## Phonon-limited resistivity at 300 K and mean nearest-neighbour distance for a set of crystals of space group Cmmm

For each of 15 crystals of space group Cmmm, the table lists the phonon-limited resistivity at 300 K and mean nearest-neighbour distance. These are computed values, obtained with PBEsol as implemented in the unnamed plane-wave code.

```
crystal,resistivity from phonons at 300 K (μΩ cm),mean nearest-neighbour distance (Å)
Hf4CN3,12,2.2561
Ti4C3O,15,2.1186
Ta5V,20,2.7591
V4C3,25,2.0032
TaW,6,2.7676
Zr3TaC4,15,2.2781
Y3ZrN4,15,2.3432
Y3HfN4,14,2.3290
Nb3Ag,17,2.7577
V5In,46,2.4900
Zr4CN3,13,2.2854
HfTi2N,18,2.0950
VW,7,2.6184
VWSi4,13,2.5642
IrRuO4,12,1.9433
```

We see no clear connection between the phonon-limited resistivity at 300 K and the mean nearest-neighbour distance of these crystals. No crystal in the table exceeds the phonon-limited resistivity at 300 K of V5In, which is 46 μΩ cm, and none falls below that of TaW, which is 6 μΩ cm.